Density and mean nearest-neighbour distance of crystals of space group Pmmm

For 12 crystals of space group Pmmm, density and mean nearest-neighbour distance were calculated with SevenNet-0, using SevenNet 0.13.0.

```
crystal    density (g/cm³)  mean nearest-neighbour distance (Å)
FeNi3                  8.8                               2.4608
MnFe2Ni                7.9                               2.4825
HfTiO4                 6.8                               2.0123
HfSi2SnO8              6.4                               1.8930
Ge3SnO8                6.1                               1.9274
Ti2TaAl3               6.0                               2.8127
W2MoTeO12              5.7                               1.9181
Sn4TeSeS2              5.6                               2.9917
Sc2TaNbO8              5.5                               2.0204
ZrGeO4                 5.4                               1.9904
ZrTiO4                 4.7                               2.0203
HfTi2VS8               4.0                               2.4060
```

The highest density belongs to FeNi3 (8.8 g/cm³), the lowest to HfTi2VS8 (4.0 g/cm³). The density does not follow the mean nearest-neighbour distance in any clear way here. For HfTiO4 and ZrTiO4 the mean nearest-neighbour distance is close, 2.0123 Å and 2.0203 Å, while the density is clearly apart, 6.8 g/cm³ and 4.7 g/cm³.